**Crystals of space group I-4m2 that contain phosphorus compared by mean nearest-neighbour distance and Debye temperature**

Below are the mean nearest-neighbour distance and Debye temperature of 20 crystals of space group I-4m2 that contain phosphorus. Each value was computed with MACE-MPA-0 in MACE. These calculations say nothing about whether each crystal can be made. Some of the crystals exist only on paper.

```
crystal     mean nearest-neighbour distance (Å)  elastic Debye temperature (K)
GaB2PN2                                    1.76                         713.44
Sc2AsPO8                                   1.73                         599.47
ErScP2O8                                   1.67                         543.72
Al3AsP2                                    2.40                         463.35
B8Sb4AsP3                                  2.08                         418.95
Al3As2P                                    2.43                         403.98
Al4GaAs3P2                                 2.43                         393.25
Al5As4P                                    2.45                         387.73
Ga2InB2P5                                  2.20                         386.11
LuCoCuP2                                   2.41                         385.79
AlIn2P3                                    2.49                         342.06
Al3Ga4As6P                                 2.46                         336.18
Ga3As2P                                    2.44                         332.65
Ga5As4P                                    2.46                         318.38
In3AsP2                                    2.61                         256.78
In5As2P3                                   2.61                         251.36
In3SbP2                                    2.65                         230.04
In5As4P                                    2.66                         224.27
In2BAsP2                                   2.36                         223.21
GaIn2Sb2P                                  2.65                         219.95
```

With some exceptions, the crystals with larger mean nearest-neighbour distances are those with lower Debye temperatures. The tendency does not hold for AlIn2P3 and In2BAsP2. The mean nearest-neighbour distance of AlIn2P3, 2.49 Å, is larger than that of In2BAsP2, 2.36 Å, but its Debye temperature, 342.06 K, is higher than the 223.21 K of In2BAsP2. The members of the series Al5As4P 2.45 Å, Ga5As4P 2.46 Å, In5As4P 2.66 Å differ in a single element, taken from successive periods of one group. The mean nearest-neighbour distance grows from each member to the next.